### On the Drude plasma energy, density of states near the Fermi level and maximum zone-centre phonon frequency without LO shift of crystals of space group R-3m

The table below lists the Drude plasma energy, density of states near the Fermi level and maximum zone-centre phonon frequency without LO shift of 10 crystals of space group R-3m, all calculated at the PBE level with VASP.

| crystal | Drude plasma energy (eV) | DOS within 0.2 eV of the Fermi level (states/eV per atom) | max. phonon at Γ, no LO shift (cm⁻¹) |
|---|---|---|---|
| AgBi2 | 7.8 | 0.485 | 109.09 |
| Al3Co | 6.1 | 0.501 | 366.44 |
| Al2AsP | 5.4 | 0.327 | 317.37 |
| AlCo | 5.4 | 0.883 | 363.83 |
| TiTaSi2 | 4.4 | 0.615 | 379.67 |
| Ti2N | 4.3 | 0.839 | 606.20 |
| TaNbB2 | 4.2 | 0.199 | 683.68 |
| ZrVSi2 | 3.8 | 0.842 | 387.95 |
| CoPtSe2 | 3.6 | 0.827 | 281.31 |
| HfTiGe2 | 2.4 | 0.284 | 274.62 |

The extremes of Drude plasma energy are found in AgBi2 (7.8 eV) and HfTiGe2 (2.4 eV). The Drude plasma energy does not appear to follow the maximum zone-centre phonon frequency without LO shift in any consistent way here. Those crystals that contain titanium, 3 in number, average 3.7 eV in Drude plasma energy, whereas the rest average 5.2 eV.